### Computed values of maximum atomic spin moment and maximum gap near the Fermi level for point defects in crystals that contain oxygen

Using PBEsol in VASP 6.6.1, the maximum atomic spin moment and maximum gap near the Fermi level were calculated for 11 point defects in crystals that contain oxygen, and these values make up the table below.

| crystal | crystal structure | defect | max. spin moment of an atom (μB) | max. gap near the Fermi level (eV) |
|---|---|---|---|---|
| AlGa3O6 | Cm | Ga vacancy (site 1 of 3), cell of 29 atoms | 0.4 | 2.75 |
| LaAuO2 | R-3m | 14.3% Ni | 0.8 | 1.22 |
| BiVO4 | I4_1/a | V interstitial, cell of 25 atoms | 0.9 | 1.38 |
| FePO4 | P2_1/c | Sn-doped, cell of 24 atoms | 3.9 | 0.94 |
| ZrTiO4 | Pmma | O interstitial, cell of 49 atoms | 0.9 | 1.34 |
| ScGa2InO6 | R3 | 12.5% Zn | 0.1 | 2.63 |
| LaAlO3 | Cmcm | Zn-doped, cell of 30 atoms | 0.2 | 3.90 |
| LiAlO2 | P4_12_12 | Li vacancy, cell of 31 atoms | 0.1 | 4.60 |
| YNbO4 | C2/c | 12.5% N | 0.5 | 2.33 |
| Mg2GeSnO6 | R3 | Mg-on-Ge antisite, cell of 40 atoms | 0.2 | 3.17 |
| MgZnGeO4 | Imma | Mg vacancy, cell of 27 atoms | 0.3 | 2.05 |

In most cases, the crystals with a larger maximum atomic spin moment are the ones whose maximum gap near the Fermi level is smaller, so the two properties tend to change in opposite directions. Zn-doped LaAlO3 does not follow this trend, however: its maximum atomic spin moment is larger than that of ScGa2InO6 with 12.5% Zn (0.2 μB against 0.1 μB), yet its maximum gap near the Fermi level, 3.90 eV, is larger than the 2.63 eV of ScGa2InO6 with 12.5% Zn.